Listed in the table are the entropy at 298 K, lattice thermal conductivity at 300 K and heat capacity at 300 K of 11 crystals of space group P-4m2, computed with PBEsol using the VASP code.

| crystal | entropy at 298 K (J/(K·mol of atoms)) | lattice thermal conductivity at 300 K (W/(m K)) | isobaric heat capacity at 300 K (J/(K·mol of atoms)) |
|---|---|---|---|
| Cd2TeS | 42.2 | 4.55 | 24 |
| Si7Ge | 21.1 | 53.02 | 20 |
| In2SbP | 38.7 | 11.69 | 24 |
| Si7Sn | 22.6 | 33.80 | 21 |
| AlInAs2 | 33.3 | 20.00 | 23 |
| Li2Zn2AsP | 27.1 | 5.68 | 23 |
| In2AsP | 35.7 | 37.09 | 23 |
| GaInSb2 | 41.9 | 12.16 | 24 |
| Ga2AsP | 29.6 | 38.01 | 23 |
| ZnCdTe2 | 44.4 | 6.47 | 24 |
| Be2TeS | 21.2 | 50.52 | 20 |

If you sort the table by heat capacity at 300 K, you will find that a higher heat capacity at 300 K generally means a lower lattice thermal conductivity at 300 K. Not every pair follows this pattern. Compare GaInSb2 and Li2Zn2AsP: GaInSb2 has the higher heat capacity at 300 K, 24 J/(K·mol of atoms) to 23 J/(K·mol of atoms), and still its lattice thermal conductivity at 300 K, 12.16 W/(m K), is higher than the 5.68 W/(m K) of Li2Zn2AsP. Ga2AsP and Si7Sn likewise do not follow this pattern. With 23 J/(K·mol of atoms), Ga2AsP has a higher heat capacity at 300 K than Si7Sn, which has 21 J/(K·mol of atoms), but the lattice thermal conductivity at 300 K of Ga2AsP (38.01 W/(m K)) is higher than that of Si7Sn (33.80 W/(m K)).